### Results for crystals of space group Imm2 that contain carbon: formation energy, maximum atomic spin moment and volume per atom

Below you will find formation energy, maximum atomic spin moment and volume per atom of 12 crystals of space group Imm2 that contain carbon. The numbers come from PBE calculations run in VASP. The mean atomic mass in the table is not a calculated result. It follows directly from the formula. Keep in mind that these calculations cannot show whether all of these crystals can be made. Some of them exist only on paper.

```
crystal      mean atomic mass (u)  formation energy (eV/atom)  max. spin moment of an atom (μB)  volume per atom (Å³)
Mn23B2C4                     46.0                       -0.13                               2.2                   9.7
Ta6Cr3Co3C2                 103.0                       -0.34                               0.0                  13.2
Mn19Fe4C6                    46.2                       -0.06                               2.6                   9.7
V2Au2IrC5                    74.8                        0.46                               0.0                  10.8
Nb6V3Ni3C2                   65.0                       -0.33                               0.0                  13.9
Ta6Mn3Cr3C2                 102.2                       -0.32                               1.4                  13.4
LuTiFe11C                    60.7                       -0.11                               2.5                  12.3
Nb6Mn3Ni3C2                  65.9                       -0.29                               0.8                  13.3
VSi4SnC4                     33.0                        0.28                               1.7                  13.3
Ta6V3Fe3C2                  102.1                       -0.33                               1.8                  13.7
Ta6V3Ni3C2                  102.8                       -0.40                               0.0                  13.7
V3Cr6Co3C2                   47.5                       -0.01                               0.0                  10.9
```

Sorting by formation energy mostly sorts by mean atomic mass in reverse: crystals with a higher formation energy generally show a lower mean atomic mass. V2Au2IrC5 and Mn23B2C4 are a case where it does not hold. V2Au2IrC5 has 0.46 eV/atom for formation energy and Mn23B2C4 has -0.13 eV/atom, yet the mean atomic mass of V2Au2IrC5 is higher, at 74.8 u against 46.0 u. The formation energy is highest for V2Au2IrC5, at 0.46 eV/atom, and lowest for Ta6V3Ni3C2, at -0.40 eV/atom.